Values of volume per atom, effective hole mass and formation energy for crystals that contain hafnium

Values of volume per atom, effective hole mass and formation energy are given for 8 crystals that contain hafnium. They were obtained from r2SCAN calculations run in the unnamed code. The column of mean atomic mass is obtained directly from the composition.

| crystal | volume per atom (Å³) | mean atomic mass (u) | hole mass (mₑ) | formation energy (eV/atom) |
|---|---|---|---|---|
| Hf4PdPt3Ge4 (P-43m) | 19.18 | 141 | 0.3 | −1.00 |
| Ba3Hf2PbO9 (P4/mmm) | 14.94 | 75 | 0.6 | −3.07 |
| BaHf2PbO6 (Imm2) | 14.47 | 80 | 1.2 | −3.20 |
| HfTiPb2O6 (Fm-3m) | 13.09 | 74 | 0.5 | −2.63 |
| KScHf2O6 (I-42m) | 12.63 | 54 | 1.2 | −3.36 |
| ZrHf2SnO8 (R3m) | 10.86 | 58 | 0.9 | −3.18 |
| ZrHfSiGeO8 (Pmmm) | 10.81 | 42 | 2.5 | −2.80 |
| HfTi2SiO8 (Pm) | 10.27 | 36 | 1.9 | −3.23 |

No crystal in the table exceeds Hf4PdPt3Ge4 in volume per atom (19.18 Å³), and none falls below HfTi2SiO8 (10.27 Å³). A higher mean atomic mass mostly goes with a larger volume per atom in these crystals. A deviation: BaHf2PbO6 has mean atomic mass 80 u and volume per atom 14.47 Å³, while Ba3Hf2PbO9 has mean atomic mass 75 u and volume per atom 14.94 Å³. Although the mean atomic mass of BaHf2PbO6 is higher, its volume per atom is smaller.